For this exercise I calculated the ionisation energy and minimum direct gap of 9 films with (001) faces that contain oxygen with r2SCAN, running VASP 6.6.1, and collected the results in the table below.

```
crystal	crystal structure	film	ionisation energy (eV)	minimum direct gap (eV)
Sb2O3(001)	Pccn	5.4 Å	6.08	0.82
NaSbO2(001)	C2/c	10.9 Å	4.93	2.08
BiVO4(001)	I4_1/a	5.8 Å	7.59	3.06
SiO2(001)	rutile	6.7 Å	7.15	3.23
LaLuO3(001)	P2_1/m	13.3 Å	4.17	3.24
HfO2(001)	P4_2/mnm	8.0 Å	5.44	3.83
MgO(001)	rock salt	12.5 Å	5.45	4.33
ThGeO4(001)	I4_1/a	14.3 Å	7.05	4.50
BaWO4(001)	I4_1/a	12.5 Å	7.21	5.00
```

The ionisation energy and minimum direct gap columns show no clear relation to each other. Compare SiO2(001) and BaWO4(001): almost equal in ionisation energy, at 7.15 eV and 7.21 eV, yet far apart in minimum direct gap, at 3.23 eV and 5.00 eV. The highest ionisation energy in the table belongs to BiVO4(001) (7.59 eV), the lowest to LaLuO3(001) (4.17 eV).